In what follows, 11 crystals that contain vanadium are compared by their elastic constant C11 and bulk modulus, all calculated with PET-OMAD-S in UPET 0.3.1.

| crystal | structure | C11 (GPa) | bulk modulus (GPa) |
|---|---|---|---|
| TaNbV2O10 | P4 | 204.8 | 85.6 |
| VSe | WC type | 232.0 | 146.7 |
| TaVSi2As2 | P4mm | 258.3 | 156.2 |
| TaV4Mo | F-43m | 285.9 | 193.6 |
| NbVMo2 | F-43m | 330.7 | 208.4 |
| TaVC2 | P-6 | 386.4 | 261.4 |
| ZrV2N3 | P-3m1 | 407.7 | 274.7 |
| Ti4VC5 | R-3m | 470.5 | 264.1 |
| Ti3VWC5 | R3m | 482.4 | 275.0 |
| Ti2VCN2 | I4mm | 490.2 | 270.1 |
| TaVWC3 | P3m1 | 515.0 | 317.1 |

Broadly, the bulk modulus and the elastic constant C11 move in the same direction: the higher the one, the higher the other, with some exceptions. An exception appears with ZrV2N3 and Ti4VC5. Although ZrV2N3 has the higher bulk modulus (274.7 GPa against 264.1 GPa), its elastic constant C11 of 407.7 GPa is lower than the 470.5 GPa of Ti4VC5. Among the 5 crystals that contain carbon, the mean bulk modulus is 277.5 GPa, compared with 177.5 GPa for the remaining ones. Not all of these crystals are necessarily makeable, and calculations of this kind do not settle the question. Some exist only on paper.